We calculated the maximum gap near the Fermi level and outward shift of the neighbours of 7 point defects in crystals that contain germanium. The method was PBEsol. The calculations ran in VASP 6.6.1.

```
crystal     crystal structure                                             defect  max. gap near the Fermi level (eV)  mean outward shift of neighbours (Å)
MgGeN2                   P3m1                Mg-on-Ge antisite, cell of 36 atoms                                0.66                                  0.08
Si2GeSn3N8                 Pm          N vacancy (site 6 of 8), cell of 27 atoms                                1.17                                  0.79
Ge3N4                   Fd-3m         Ge vacancy (4-fold site), cell of 27 atoms                                1.47                                  0.28
TiGeO4                   Cmmm                Ge-on-Ti antisite, cell of 24 atoms                                1.49                                 −0.03
Hf2SiGeO8                 I-4  Ge-on-Hf antisite (site 2 of 2), cell of 24 atoms                                1.80                                 −0.04
Ga4GeO8                  C2/m         O vacancy (next to 4 Ga), cell of 25 atoms                                1.84                                 −0.07
TlAgGeF6                F-43m                Ge-on-Ag antisite, cell of 36 atoms                                2.81                                 −0.09
```

No crystal in the table has a maximum gap near the Fermi level above that of the Ge-on-Ag antisite in TlAgGeF6, which is 2.81 eV. No crystal has one below that of the Mg-on-Ge antisite in MgGeN2, which is 0.66 eV. Compare the outward shift of the neighbours with the maximum gap near the Fermi level. Where the outward shift of the neighbours is larger, the maximum gap near the Fermi level tends to be smaller.

Not every pair follows the trend. For the N vacancy in Si2GeSn3N8, the outward shift of the neighbours is 0.79 Å and the maximum gap near the Fermi level is 1.17 eV. For the Mg-on-Ge antisite in MgGeN2, they are 0.08 Å and 0.66 eV. So the N vacancy in Si2GeSn3N8 has the larger outward shift of the neighbours but the larger maximum gap near the Fermi level. Averaged over the 3 crystals that contain nitrogen, the maximum gap near the Fermi level is 1.10 eV. Averaged over the others, it is 1.99 eV.